### Band gap and ionisation energy of films with (110) faces: Calculated Values

For 8 films with (110) faces, the band gap and ionisation energy were calculated with PBEsol using VASP 6.6.1, and the table gives the results. Before these calculations, all structures had been relaxed with LDA.

```
crystal,crystal structure,film,band gap (eV),ionisation energy (eV)
GaAs(110),Pa-3,12.2 Å,0.2,4.6
ZnGeAs2(110),–,"8 Å, As at the surface",0.3,4.9
Zn2Ge2As3P(110),–,"8 Å, P at the surface",0.4,5.0
AlAgTe2(110),I-42d,6.6 Å,0.6,5.4
ZrO2(110),I4_1/amd,7.0 Å,3.3,5.8
RbKCl2(110),P4/mmm,12.5 Å,5.0,6.0
SrF2(110),fluorite,8.0 Å,5.7,6.6
TiO2(110),rutile,12.9 Å,2.1,7.4
```

At 7.4 eV, the ionisation energy of TiO2(110) is the highest in the set, and at 4.6 eV, that of GaAs(110) is the lowest. Crystals with a larger band gap mostly have a higher ionisation energy as well. Compare RbKCl2(110) with TiO2(110): the band gap is 5.0 eV against 2.1 eV, while the ionisation energy is 6.0 eV against 7.4 eV, so RbKCl2(110) has the lower ionisation energy despite the larger band gap. Split by whether they contain arsenic, the crystals differ in mean ionisation energy: 4.8 eV for those 3, 6.2 eV for the others.